The mean nearest-neighbour distance, surface energy and density of states near the Fermi level tabulated here were calculated for 8 films that contain zinc. The calculations used LDA and were run in VASP 6.6.1.

```
crystal          crystal structure    film  mean nearest-neighbour distance (Å)  surface energy (J/m²)  DOS within 0.2 eV of the Fermi level (states/eV per atom)
ZnCu(11-20)                   R-3m   7.8 Å                               2.4580                   1.60                                                      0.282
ZnCu3(11-20)                  R-3m   3.8 Å                               2.4129                   1.85                                                      0.318
ZnPd(11-20)                   R-3m   8.5 Å                               2.5283                   1.69                                                      0.367
ZnGaNiBi(11-20)               P3m1   6.1 Å                               2.4240                   0.89                                                      0.554
MnZn2Ni(110)                P4/mmm   3.7 Å                               2.4219                   2.02                                                      0.720
Zr4ZnPt(100)                  C2/m  10.7 Å                               2.7584                   2.23                                                      1.146
LaDyZnCd(110)                F-43m   5.2 Å                               2.9549                   0.97                                                      3.256
TmZn(110)                CsCl type   4.9 Å                               2.8569                   1.12                                                      5.396
```

At 5.396 states/eV per atom, the density of states near the Fermi level of TmZn(110) exceeds that of every other entry, and at 0.282 states/eV per atom, the density of states near the Fermi level of ZnCu(11-20) is below all the rest. Crystals with a larger mean nearest-neighbour distance tend, on the whole, to have a higher density of states near the Fermi level as well. One departure from the trend involves ZnCu(11-20) and MnZn2Ni(110). The mean nearest-neighbour distance is 2.4580 Å for ZnCu(11-20) and 2.4219 Å for MnZn2Ni(110), whereas the density of states near the Fermi level is 0.282 states/eV per atom and 0.720 states/eV per atom respectively, so the density of states near the Fermi level of ZnCu(11-20) is lower despite its larger mean nearest-neighbour distance.